### Values of surface energy, mean nearest-neighbour distance and work function for a set of films with (100) faces

For 17 films with (100) faces, I calculated the surface energy, mean nearest-neighbour distance and work function with PBE in VASP, and the results are in the table below.

| crystal | crystal structure | film | surface energy (J/m²) | mean nearest-neighbour distance (Å) | work function (eV) |
|---|---|---|---|---|---|
| Ba2Sb(100) | I4/mmm | 5.3 Å | 0.277 | 3.4828 | 2.01 |
| HfTiC(100) | Cmmm | 10.6 Å | 2.186 | 2.1623 | 3.44 |
| LaSi2(100) | I4_1/amd | 6.5 Å | 1.007 | 2.5996 | 3.54 |
| LaY3P4(100) | I4/mmm | 5.8 Å | 0.650 | 2.7792 | 3.70 |
| CaZn2Si2(100) | Imm2 | 4.1 Å | 0.822 | 2.6517 | 3.88 |
| SnPbTeS(100) | Pmmn | 6.5 Å | 0.416 | 2.8707 | 4.00 |
| HfTiSi3Ge(100) | C2 | 8.7 Å | 1.577 | 2.5638 | 4.10 |
| NbWSi4(100) | C2/m | 16.1 Å | 2.071 | 2.6010 | 4.27 |
| TiTaRu2(100) | Pmma | 4.4 Å | 2.142 | 2.5492 | 4.29 |
| TaRuN(100) | P4/nmm | 4.5 Å | 2.670 | 2.0535 | 4.33 |
| CoGe(100) | C2/m | 5.8 Å | 1.679 | 2.3653 | 4.42 |
| TiPtSi2(100) | Pmn2_1 | 5.3 Å | 1.687 | 2.4770 | 4.44 |
| Cu2Sb(100) | P4/nmm | 6.1 Å | 0.827 | 2.5516 | 4.52 |
| NiCu2Sn(100) | Ama2 | 8.6 Å | 0.984 | 2.5889 | 4.56 |
| TaNi3(100) | Pmmn | 10.6 Å | 2.209 | 2.5163 | 4.81 |
| CuAu2Pt3(100) | C2/m | 8.6 Å | 1.490 | 2.6986 | 5.29 |
| RuWO4(100) | Cmmm | 10.2 Å | 1.485 | 1.9343 | 5.58 |

Of all the crystals here, Ba2Sb(100) has the largest mean nearest-neighbour distance (3.4828 Å) and RuWO4(100) the smallest (1.9343 Å). On the whole, the mean nearest-neighbour distance falls as the surface energy rises in this table.

Against this, TiTaRu2(100) has a higher surface energy than RuWO4(100) (2.142 J/m² against 1.485 J/m²), while its mean nearest-neighbour distance is larger: 2.5492 Å against 1.9343 Å. Comparing NbWSi4(100) with Cu2Sb(100) also breaks the pattern. With 2.071 J/m², NbWSi4(100) has the higher surface energy of the two (against 0.827 J/m² for Cu2Sb(100)), while its mean nearest-neighbour distance of 2.6010 Å is larger than the 2.5516 Å of Cu2Sb(100). For CuAu2Pt3(100) and RuWO4(100), a similar surface energy (1.490 J/m², 1.485 J/m²) goes with a clearly different mean nearest-neighbour distance (2.6986 Å, 1.9343 Å).